**Table of effective hole mass, shear modulus, lattice parameter a and density for crystals of space group P4/nmm**

The table lists the effective hole mass, shear modulus, lattice parameter a and density of 7 crystals of space group P4/nmm, calculated with PBE+D3(BJ) in VASP.

\begin{tabular}{lrrrr}
\hline
crystal & hole mass (mₑ) & shear modulus (GPa) & a (Å) & density (g/cm³) \\
\hline
LiHO & 1.8 & 13.6 & 3.506 & 1.592 \\
LuBiS2O & 0.2 & 30.4 & 3.860 & 7.450 \\
YIO & 0.6 & 25.5 & 3.914 & 5.522 \\
BiBrO & 1.0 & 25.6 & 3.937 & 8.059 \\
SrCaH4 & 0.3 & 28.6 & 3.942 & 2.510 \\
BiIO & 0.6 & 22.1 & 4.002 & 8.005 \\
LaBiTe2O & 0.7 & 20.4 & 4.266 & 7.186 \\
\hline
\end{tabular}

A larger effective hole mass mostly goes with a lower shear modulus, though not in every case. BiBrO runs against this trend: its effective hole mass is larger than that of BiIO (1.0 mₑ against 0.6 mₑ), yet its shear modulus is higher (25.6 GPa against 22.1 GPa). Values of shear modulus range from 13.6 GPa for LiHO to 30.4 GPa for LuBiS2O.